## Comparison of maximum shift of a host atom and maximum atomic spin moment across point defects in crystals that contain sulfur

Listed below are the maximum shift of a host atom and maximum atomic spin moment of 8 point defects in crystals that contain sulfur. None of the values is taken from experiment: each was calculated with r2SCAN+rVV10, with the unnamed plane-wave code used for the runs.

```
crystal   crystal structure                               defect  max. shift of a host atom (Å)  max. spin moment of an atom (μB)
Cu2SO4                 Fddd   S-on-Cu antisite, cell of 28 atoms                           1.08                               0.4
CrCuS2                  R3m     H interstitial, cell of 29 atoms                           0.39                               2.8
PbS               rock salt   S-on-Pb antisite, cell of 32 atoms                           0.27                               0.4
Mn2Ga2S5              P-3m1         Ga vacancy, cell of 35 atoms                           0.24                               4.4
CrSBr                  Pmmn         Cr vacancy, cell of 35 atoms                           0.23                               2.8
CrPS4                  C2/m   P-on-Cr antisite, cell of 36 atoms                           0.12                               2.7
MoS2               P6_3/mmc   Mo-on-S antisite, cell of 24 atoms                           0.07                               1.8
Mo2TeS3                P3m1  Mo-on-Te antisite, cell of 24 atoms                           0.06                               1.6
```

For the crystals listed here, the maximum shift of a host atom cannot be predicted from the maximum atomic spin moment in any clear way. The largest maximum shift of a host atom in the table is found for the S-on-Cu antisite in Cu2SO4, at 1.08 Å, and the smallest maximum shift of a host atom for the Mo-on-Te antisite in Mo2TeS3, at 0.06 Å.